### Density and volume per atom calculated for crystals that contain nickel

For 7 crystals that contain nickel we have calculated the density and volume per atom with EAM, using LAMMPS 22 Jul 2025, and the results are collected in the following table. The mean atomic mass needs no calculation of this kind, since the formula determines it.

| crystal | mean atomic mass (u) | density (g/cm³) | volume per atom (Å³) |
|---|---|---|---|
| Fe5Ni4AgPt2 (Pmm2) | 84 | 11.5 | 12.21 |
| NiCu (P-3m1) | 61 | 8.8 | 11.52 |
| Ta2Ni (antifluorite) | 140 | 14.0 | 16.66 |
| Co3Ni2Pd3 (Pmm2) | 77 | 10.0 | 12.68 |
| AlNi3 (Cu3Au type) | 51 | 7.6 | 11.03 |
| CoNi6Pd (R-3m) | 65 | 9.2 | 11.73 |
| CoNiAg (P3m1) | 75 | 9.3 | 13.40 |

- Of all the crystals in the table, Ta2Ni has the largest volume per atom, 16.66 Å³, and AlNi3 the smallest, 11.03 Å³.
- On the whole, the volume per atom is larger where the mean atomic mass is higher. This is a tendency, not a strict law.
- The tendency does not hold for Fe5Ni4AgPt2 and CoNiAg. Here the crystal with the higher mean atomic mass, Fe5Ni4AgPt2 (84 u against 75 u), has the smaller volume per atom: 12.21 Å³ against 13.40 Å³.